# Computed maximum shift of a host atom, outward shift of the neighbours and density of states near the Fermi level in point defects in crystals that contain tantalum

For 8 point defects in crystals that contain tantalum, the maximum shift of a host atom, outward shift of the neighbours and density of states near the Fermi level were calculated with PBE in the unnamed plane-wave code, and the results are collected in the table.

```
crystal	crystal structure	defect	max. shift of a host atom (Å)	mean outward shift of neighbours (Å)	DOS within 0.4 eV of the Fermi level (states/eV per atom)
Ta3SiGe5	C2	Ta vacancy (next to 9 Ge and 1 Si), cell of 26 atoms	0.20	-0.1	0.34
TaVC2	R-3m	V vacancy, cell of 27 atoms	0.10	0.0	0.39
Ta2Nb3N5	P-6m2	Nb-on-Ta antisite, cell of 40 atoms	0.01	0.0	0.10
Ti2TaVSi4	Pmm2	Si-on-Ti antisite (next to 8 Si and 4 V), cell of 32 atoms	0.18	0.0	0.59
Ta2NbN3	P-6	Nb vacancy, cell of 35 atoms	0.09	0.1	0.20
Ta3Mn3Sb2	Pmm2	Mn vacancy (14-fold site), cell of 31 atoms	0.11	0.0	0.79
Ta4Co2N	Fd-3m	Co vacancy, cell of 27 atoms	0.20	0.0	0.93
Ba3Ti2TaO9	P4/mmm	Ta-on-Ti antisite, cell of 30 atoms	0.07	0.0	0.23
```

Among these crystals, the density of states near the Fermi level is highest for the Co vacancy in Ta4Co2N and lowest for the Nb-on-Ta antisite in Ta2Nb3N5, at 0.93 states/eV per atom and 0.10 states/eV per atom respectively. There is a tendency for a higher density of states near the Fermi level to go with a larger maximum shift of a host atom. The trend does not hold everywhere. Compared with the Ta vacancy in Ta3SiGe5, the Mn vacancy in Ta3Mn3Sb2 has a higher density of states near the Fermi level (0.79 states/eV per atom against 0.34 states/eV per atom), but its maximum shift of a host atom is smaller (0.11 Å against 0.20 Å).